# Crystals of two elements: effective electron mass and band gap

Here we have 6 crystals of two elements, and for each one the table lists the effective electron mass and band gap, which we calculated with revPBE in FLEUR. One thing to keep in mind: the structures were relaxed beforehand with a different method, PBE. It helps to remember that revPBE usually gives band gaps smaller than those measured.

\begin{tabular}{lrrr}
\hline
crystal & structure & electron mass (mₑ) & band gap (eV) \\
\hline
TiO2 & fluorite & 0.77 & 1.2 \\
CdF2 & fluorite & 0.39 & 3.1 \\
ZrO2 & fluorite & 0.83 & 3.3 \\
HfO2 & fluorite & 0.85 & 3.9 \\
ZrO2 & P4\_2/nmc & 0.82 & 4.0 \\
BaF2 & fluorite & 0.50 & 6.9 \\
\hline
\end{tabular}

So here the band gap doesn't follow the effective electron mass in any obvious way.